Table of mean nearest-neighbour distances, crystals that contain tungsten

Set: 19 crystals that contain tungsten. Quantities: mean nearest-neighbour distances. Source: r2SCAN calculations in VASP. The mean atomic mass is not a calculated result. It follows from the formula.

```
crystal,structure,mean atomic mass (u),mean nearest-neighbour distance (Å)
NbPtIrW,Pmm2,166.0,2.76
TaW2Mo,Pmmm,161.1,2.76
W3Mo2,C2/m,148.7,2.74
WMo,Imma,139.9,2.74
HfWSi,half-Heusler,130.1,2.66
HfWSiGe,P2_1/m,115.8,2.58
ReW3,Pm-3n,184.4,2.57
VWSi4,Cmmm,57.9,2.57
HfW2Si6,C222,79.4,2.55
ZrHfW2P4,Pmm2,95.2,2.50
ZrWS4,Pc,67.2,2.43
Nb3Al2W3C4,P3m1,77.7,2.27
HfTa2W2C5,Imm2,96.8,2.21
HfWMo2N4,P2/m,76.3,2.19
VWN,P4/nmm,82.9,2.11
WMo3N2,Cm,83.3,2.11
LaWB4,Cmmm,61.0,2.06
MgCdW2O8,P2,52.7,1.90
TiWO5,Pmn2_1,44.5,1.81
```

The mean nearest-neighbour distance hardly separates ReW3 (2.57 Å) from HfW2Si6 (2.55 Å). The mean atomic mass does, at 184.4 u and 79.4 u. A larger mean nearest-neighbour distance usually goes with a higher mean atomic mass in this table. Compare VWSi4 and WMo3N2. VWSi4 has the larger mean nearest-neighbour distance, 2.57 Å against 2.11 Å. Its mean atomic mass, 57.9 u, is still lower than the 83.3 u of WMo3N2. WMo and ReW3 are another exception. WMo has the larger mean nearest-neighbour distance, 2.74 Å against 2.57 Å. Yet its mean atomic mass is lower, 139.9 u against 184.4 u.